We ran PBEsol calculations in VASP on 10 crystals that contain tin, and the table shows the resulting effective electron mass, elastic constant C11, shear modulus and longitudinal speed of sound.

| crystal | structure | electron mass (mₑ) | C11 (GPa) | shear modulus (GPa) | longitudinal speed of sound (km/s) |
|---|---|---|---|---|---|
| SnSiO4 | I4_1/amd | 0.3 | 367.9 | 90 | 7.7 |
| SnC | P6_3mc | 0.1 | 265.1 | 89 | 6.1 |
| Mg2SnO4 | spinel | 0.3 | 202.6 | 67 | 7.0 |
| La2SnPbO6 | R-3 | 1.0 | 199.9 | 41 | 4.5 |
| Be2GeSnAs4 | I-4 | 0.3 | 115.8 | 47 | 5.1 |
| CdSnSeS | R3m | 0.5 | 103.0 | 25 | 4.0 |
| CaSnPbCl6 | P312 | 0.6 | 44.9 | 10 | 3.5 |
| Cs2HgSnTe4 | I-42m | 0.3 | 27.4 | 7 | 2.1 |
| K2SnF6 | Fm-3m | 0.7 | 26.5 | 7 | 2.8 |
| Cs2SnF6 | Fm-3m | 0.7 | 22.8 | 6 | 2.3 |

The elastic constant C11 ranges from 22.8 GPa for Cs2SnF6 up to 367.9 GPa for SnSiO4. There is a general tendency for the shear modulus to be higher in crystals whose elastic constant C11 is higher, with some exceptions. The tendency does not hold for La2SnPbO6 and Be2GeSnAs4. Although the elastic constant C11 of La2SnPbO6 is higher (199.9 GPa against 115.8 GPa), its shear modulus is lower than that of Be2GeSnAs4 (41 GPa against 47 GPa). Taken as a group, the 3 crystals that contain oxygen have a mean elastic constant C11 of 256.8 GPa, the others one of 86.5 GPa.